Density and volume per atom in a set of crystals that contain aluminium

The table below lists the density and volume per atom of 18 crystals that contain aluminium, as calculated with PET-OMAD-S in UPET. The column with the mean atomic mass requires no calculation, since it is determined by the formula alone.

| crystal | mean atomic mass (u) | density (g/cm³) | volume per atom (Å³) |
|---|---|---|---|
| AlGaInN3 (Imm2) | 42.3 | 5.695 | 12.322 |
| YScAl2N4 (Pmmm) | 30.5 | 4.651 | 10.884 |
| YAlInN3 (Imm2) | 45.5 | 6.396 | 11.801 |
| Al2W5Mo (P-4m2) | 133.6 | 14.640 | 15.158 |
| Sc3AlIn2N6 (C2/m) | 39.6 | 5.876 | 11.199 |
| Al5Cu6 (C2/c) | 46.9 | 5.470 | 14.247 |
| AlW3 (Immm) | 144.6 | 15.629 | 15.366 |
| Al3Ag (P2/c) | 47.2 | 4.813 | 16.285 |
| AlGaIn6As8 (Pm) | 86.6 | 5.347 | 26.880 |
| V3Al2WC2 (P3m1) | 51.8 | 7.129 | 12.073 |
| LaAlH6 (R-3m) | 21.5 | 3.753 | 9.509 |
| KAlTeS (Pmm2) | 56.4 | 2.977 | 31.475 |
| AlTl (Cmmm) | 115.7 | 8.244 | 23.300 |
| TiAlMoC (P-6m2) | 45.7 | 5.763 | 13.169 |
| TiAl2Co2 (I4mm) | 43.9 | 5.865 | 12.440 |
| AlAuO2 (P6_3/mmc) | 64.0 | 9.608 | 11.058 |
| Al3BSb4 (Pmm2) | 72.3 | 4.647 | 25.853 |
| AlInBi2 (R3m) | 139.9 | 6.669 | 34.846 |

A tendency can be seen in the table: a higher mean atomic mass mostly comes with a larger volume per atom. Not every pair follows this pattern. For Al2W5Mo the mean atomic mass is 133.6 u and for KAlTeS it is 56.4 u, so Al2W5Mo has the higher mean atomic mass, yet the volume per atom of Al2W5Mo, 15.158 Å³, is smaller than the 31.475 Å³ of KAlTeS. The volume per atom ranges from 9.509 Å³ for LaAlH6 to 34.846 Å³ for AlInBi2. The 4 crystals that contain nitrogen have a mean volume per atom of 11.552 Å³, while the others have one of 18.690 Å³.